Here we have 8 point defects in crystals that contain aluminium. For each one, the distance to the site's neighbours, maximum gap near the Fermi level and change in volume per atom were calculated with PBE in VASP.

\begin{tabular}{lrrrrr}
\hline
crystal & crystal structure & defect & mean distance to neighbours (Å) & max. gap near the Fermi level (eV) & change in volume (\%) \\
\hline
Al2AsP & P-4m2 & Te-doped, cell of 32 atoms & 2.7143 & 1.396 & 1.883 \\
Ga3AlN4 & Pm & O-doped, cell of 32 atoms & 2.0406 & 1.966 & 1.468 \\
AlN & rock salt & 6.25\% C & 2.0390 & 3.979 & 1.090 \\
AlAs & zinc blende & Mg-doped, cell of 32 atoms & 2.5869 & 1.495 & 0.955 \\
AlGaIn2N4 & Pm & Zn-doped, cell of 32 atoms & 2.1143 & 0.584 & 0.838 \\
AlGa5N6 & P3m1 & C-doped, cell of 36 atoms & 1.9727 & 1.786 & 0.619 \\
AlIn2As2P & Cm & 16.7\% Si & 2.5396 & 0.404 & 0.524 \\
GaAlP2 & Cm & Zn-doped, cell of 24 atoms & 2.3788 & 1.537 & -0.260 \\
\hline
\end{tabular}

In the table, AlN with 6.25% C has the largest maximum gap near the Fermi level. That value is 3.979 eV. At the other end sits AlIn2As2P with 16.7% Si, with 0.404 eV. Now compare the maximum gap near the Fermi level with the distance to the site's neighbours. Crystals whose maximum gap near the Fermi level is larger mostly have a smaller distance to the site's neighbours. This is a tendency, not a strict rule. Not every pair follows this. For Te-doped Al2AsP, the maximum gap near the Fermi level is 1.396 eV, above the 0.404 eV of AlIn2As2P with 16.7% Si. But the distance to the site's neighbours of Te-doped Al2AsP is 2.7143 Å, which is larger than the 2.5396 Å of AlIn2As2P with 16.7% Si.